Each row holds one of 8 crystals that contain nitrogen. The columns give c-axis Drude plasma energy, Fermi velocity, c-axis product of resistivity and mean free path and Poisson's ratio. The values come from calculations with r2SCAN in the unnamed plane-wave code.

```
crystal  structure  c-axis Drude plasma energy (eV)  mean Fermi velocity (×10⁵ m/s)  c-axis product of resistivity and mean free path (×10⁻¹⁶ Ω m²)  Poisson's ratio
ZrTiN2      P4/mmm                            7.766                             7.4                                                            6.35             0.24
TiNbCN      P4/mmm                            7.574                             7.7                                                            6.76             0.23
VWN2         P-6m2                            5.600                             4.4                                                            7.13             0.23
HfRuN         P3m1                            5.551                             3.7                                                            6.49             0.37
TaMoN2       P-6m2                            5.503                             4.7                                                            8.34             0.27
TiMoN          R3m                            4.380                             4.2                                                           10.71             0.38
TiVCN         P3m1                            3.803                             3.4                                                           13.87             0.28
ZrNbN         P3m1                            3.506                             4.1                                                           21.48             0.28
```

A higher Fermi velocity mostly goes with a lower Poisson's ratio. This is a tendency, not a strict rule. One exception is TiMoN. Its Fermi velocity of 4.2 ×10⁵ m/s exceeds the 3.4 ×10⁵ m/s of TiVCN. Its Poisson's ratio, 0.38, is nevertheless higher than the 0.28 of TiVCN.